# Effective electron mass and minimum direct gap in a set of crystals of two elements

For 9 crystals of two elements, the effective electron mass and minimum direct gap were calculated with r2SCAN+rVV10 using VASP, and the results are collected in the table below. The crystal structures were relaxed beforehand with r2SCAN+D3(BJ), a different method from the one used for the values here. The mean atomic mass is not a calculated result but follows directly from the chemical formula.

```
crystal  structure  electron mass (mₑ)  mean atomic mass (u)  minimum direct gap (eV)
HgBr2       Cmc2_1               0.388                 120.1                     2.65
BiCl          C2/m               0.205                 122.2                     0.80
PbF4        I4/mmm               0.657                  56.6                     2.71
WS2       P6_3/mmc               0.527                  82.7                     1.90
SiBr4       P2_1/c               0.683                  69.5                     4.71
SBr           Aea2               3.273                  56.0                     2.35
SiSe2         Ibam               0.670                  62.0                     2.26
CF4           C2/c               0.666                  17.6                    10.41
InS       P6_3/mmc               0.175                  73.4                     1.26
```

The effective electron mass ranges from 0.175 mₑ for InS up to 3.273 mₑ for SBr. Crystals with a larger effective electron mass tend, on the whole, to have a lower mean atomic mass. One departure from the trend involves HgBr2 and InS. The effective electron mass is 0.388 mₑ for HgBr2 and 0.175 mₑ for InS, whereas the mean atomic mass is 120.1 u and 73.4 u respectively, so the mean atomic mass of HgBr2 is higher despite its larger effective electron mass. SiBr4 and PbF4 also run against the tendency, in that the larger effective electron mass belongs to SiBr4 (0.683 mₑ, against 0.657 mₑ for PbF4), while the mean atomic mass of SiBr4, 69.5 u, is higher than the 56.6 u found for PbF4. If the table is divided according to whether the crystals contain bromine, the 3 that do have a mean effective electron mass of 1.448 mₑ and the rest 0.483 mₑ. Comparing SiSe2 with CF4 shows that similar effective electron masses (0.670 mₑ, 0.666 mₑ) can coexist with quite different mean atomic masses (62.0 u, 17.6 u).